# Surface energy and mean nearest-neighbour distance calculated for films that contain magnesium

The table below lists the surface energy and mean nearest-neighbour distance of 8 films that contain magnesium. All values were calculated with PET-OMAD-S in UPET.

```
crystal          crystal structure    film  surface energy (J/m²)  mean nearest-neighbour distance (Å)
MgZn4Te5(11-20)                R3m   8.8 Å                  0.304                                 2.61
MgCdTe2(11-20)                 R3m  11.6 Å                  0.304                                 2.76
Mg2PBr(11-20)                  R3m   8.5 Å                  0.349                                 2.47
MgTe(10-10)                 P6_422  14.2 Å                  0.370                                 2.75
MgSiAs2(010)                Pna2_1   4.2 Å                  0.581                                 2.35
YMgRu(010)                    Cmcm   4.5 Å                  1.186                                 2.72
MgZn2O3(11-20)                P3m1   4.8 Å                  1.208                                 1.89
MgZnO2(11-20)                 P3m1   8.2 Å                  1.254                                 1.92
```

At the upper end of the mean nearest-neighbour distance values is MgCdTe2(11-20), with 2.76 Å. At the lower end is MgZn2O3(11-20), with 1.89 Å. The mean nearest-neighbour distance and the surface energy mostly move in opposite directions. A crystal with a larger mean nearest-neighbour distance usually has a lower surface energy. One exception: MgTe(10-10) has a larger mean nearest-neighbour distance than MgZn4Te5(11-20) (2.75 Å against 2.61 Å), while the surface energy of MgTe(10-10) is higher (0.370 J/m² against 0.304 J/m²). The mean nearest-neighbour distance of MgTe(10-10) (2.75 Å) is close to that of YMgRu(010) (2.72 Å), but the surface energy is clearly different, at 0.370 J/m² against 1.186 J/m².